You'll find 12 crystals of space group P-6m2 that contain copper listed below together with their minimum optical phonon frequency, elastic constant C33 and product of resistivity and mean free path, each calculated with PBEsol using VASP 6.6.1.

```
crystal     min. optical phonon at Γ (cm⁻¹)  C33 (GPa)  resistivity × mean free path (×10⁻¹⁶ Ω m²)
Sr2NiCuSb2                             62.4         74                                        26.4
Sr2NiCuP2                              96.3        120                                        25.1
Sr2NiCuAs2                             76.8         98                                        24.9
Cu2SnBi                                86.2        144                                         9.5
InCu2Sn                               116.3        149                                         9.4
In2CuAg                                53.8        153                                         9.3
NiCu3                                  80.8        320                                         7.2
Co2CuAg                                69.5        272                                         7.1
CuRu3                                 104.4        464                                         6.3
CuRu5                                  77.8        520                                         6.0
CuIr3                                  76.9        494                                         5.6
CuRh3                                  92.6        414                                         5.3
```

There is a general tendency for the elastic constant C33 to be lower where the product of resistivity and mean free path is larger. Take CuRu5 and CuRh3, which do not fit: the product of resistivity and mean free path of CuRu5 is larger (6.0 ×10⁻¹⁶ Ω m², against 5.3 ×10⁻¹⁶ Ω m² for CuRh3), whilst its elastic constant C33 is higher (520 GPa, against 414 GPa). The 3 crystals that contain strontium have a mean product of resistivity and mean free path of 25.5 ×10⁻¹⁶ Ω m², compared with 7.3 ×10⁻¹⁶ Ω m² for the rest. For Sr2NiCuP2 25.1 ×10⁻¹⁶ Ω m², Sr2NiCuAs2 24.9 ×10⁻¹⁶ Ω m², Sr2NiCuSb2 26.4 ×10⁻¹⁶ Ω m², in which each step replaces one element by the one below it in its group, the product of resistivity and mean free path does not move steadily in one direction. Of all the crystals here, Sr2NiCuSb2 has the largest product of resistivity and mean free path (26.4 ×10⁻¹⁶ Ω m²) and CuRh3 the smallest (5.3 ×10⁻¹⁶ Ω m²).